The values in this table are calculated volume per atom, elastic constant C11 and Young's modulus for 15 crystals that contain oxygen, obtained with MACE-MPA-0 as implemented in MACE. The mean atomic mass is taken from the formula rather than from the calculations.

| crystal | structure | volume per atom (Å³) | C11 (GPa) | mean atomic mass (u) | Young's modulus (GPa) |
|---|---|---|---|---|---|
| Eu2TiSnO6 | P4/mmm | 13.05 | 296.58 | 56.6 | 229.86 |
| Re2WMoO12 | P4mm | 14.03 | 311.99 | 52.8 | 228.55 |
| HfNbGe2O8 | P422 | 10.26 | 314.37 | 45.4 | 204.37 |
| BaZr2PbO6 | P4/mmm | 15.17 | 288.69 | 62.3 | 198.18 |
| InFeO3 | R32 | 11.94 | 270.93 | 43.7 | 176.19 |
| AlGaCO | P3m1 | 12.41 | 235.21 | 31.2 | 155.59 |
| ScGaBi2O6 | R-3 | 13.39 | 210.32 | 62.9 | 140.99 |
| Sr2AlO4 | I4/mmm | 13.38 | 168.63 | 38.0 | 133.38 |
| EuHfSO2 | P4/mmm | 17.31 | 275.46 | 78.9 | 132.37 |
| PrTiSO2 | P4/mmm | 15.11 | 261.29 | 50.6 | 125.28 |
| ScGa3Cu4O8 | P-3m1 | 11.96 | 173.51 | 39.8 | 117.71 |
| CaHfMoO6 | P312 | 13.83 | 225.47 | 45.6 | 113.20 |
| SiO2 | P3_121 | 13.37 | 86.08 | 20.0 | 90.66 |
| MgRh4O8 | R3m | 12.33 | 174.33 | 43.4 | 78.82 |
| CuBiO2 | P4mm | 15.43 | 146.64 | 76.1 | 54.90 |

Where the Young's modulus is higher, the elastic constant C11 is mostly higher too. Sr2AlO4 departs from this pattern relative to CaHfMoO6. Its Young's modulus is higher, 133.38 GPa against 113.20 GPa, while its elastic constant C11 is lower, 168.63 GPa against 225.47 GPa. The highest elastic constant C11 in the table belongs to HfNbGe2O8, at 314.37 GPa, and the lowest to SiO2, at 86.08 GPa.